This table reports the density, volume per atom and minimum direct gap of 11 crystals of space group P4/mmm, calculated with WC using GPAW. No calculation is involved in the mean atomic mass, which follows from the composition given by the formula.

```
crystal    density (g/cm³)  volume per atom (Å³)  mean atomic mass (u)  minimum direct gap (eV)
BaZrAl2O6              6.0                  10.5                 37.85                     2.10
LaAl2BiO6              7.7                  10.7                 49.78                     3.21
K2TaNbO6               5.9                  12.7                 44.80                     1.96
SrMgF4                 4.0                  13.0                 31.32                     5.98
SrCaF4                 3.9                  14.6                 33.95                     7.02
TiSF2                  2.8                  17.4                 29.48                     0.19
HfSF2                  5.0                  20.6                 62.14                     1.60
ZrSF2                  3.2                  20.9                 40.32                     1.26
SrCa2AsN               3.8                  22.6                 51.34                     0.26
SrCa2SbN               4.2                  24.0                 60.71                     0.21
K2PdBr4                3.6                  33.5                 72.03                     1.20
```

With 33.5 Å³, K2PdBr4 shows the largest volume per atom in the table, while the smallest volume per atom, 10.5 Å³, belongs to BaZrAl2O6. Moving to entries with a larger minimum direct gap, one usually finds that the volume per atom is smaller. One deviation concerns SrCaF4 and BaZrAl2O6, where the minimum direct gap is larger for SrCaF4 (7.02 eV, compared with 2.10 eV for BaZrAl2O6) but the volume per atom of SrCaF4 (14.6 Å³) is larger than that of BaZrAl2O6 (10.5 Å³). The series TiSF2 17.4 Å³, ZrSF2 20.9 Å³, HfSF2 20.6 Å³ shows no consistent rise or fall of the volume per atom as one element is exchanged for those below it in its group. Splitting the table into the 3 crystals that contain oxygen and the rest gives mean values of volume per atom of 11.3 Å³ and 20.8 Å³, respectively.